Calculated minimum direct gap and effective electron mass of crystals of three elements

Listed here are the minimum direct gap and effective electron mass of 7 crystals of three elements, as obtained from LDA calculations run in the unnamed plane-wave code. We took the crystal structures from an earlier relaxation with PBE. The mean atomic mass column needs no calculation, since it follows from the formula alone.

```
crystal	structure	minimum direct gap (eV)	mean atomic mass (u)	electron mass (mₑ)
LiNO3	R-3c	3.28	14	4.041
NaNO3	R-3c	3.15	17	2.297
TiSi3C4	P3m1	1.29	23	0.999
ZrSi3C4	P3m1	0.85	28	0.652
AgNO3	R-3c	1.81	34	1.810
HfSi3C4	P3m1	1.10	39	0.843
ZnSnO3	R3c	0.98	46	0.169
```

Crystals with a larger effective electron mass mostly have a larger minimum direct gap as well. One exception is ZrSi3C4. Its effective electron mass is larger than that of ZnSnO3 (0.652 mₑ against 0.169 mₑ), and still its minimum direct gap, at 0.85 eV, is smaller than that of ZnSnO3, at 0.98 eV. Along TiSi3C4 1.29 eV, ZrSi3C4 0.85 eV, HfSi3C4 1.10 eV, where only one element moves down its group, the minimum direct gap follows no steady direction. The minimum direct gap ranges from 0.85 eV for ZrSi3C4 to 3.28 eV for LiNO3. Averaged over the 3 crystals that contain nitrogen, the minimum direct gap is 2.75 eV. The remaining crystals give a mean of 1.05 eV.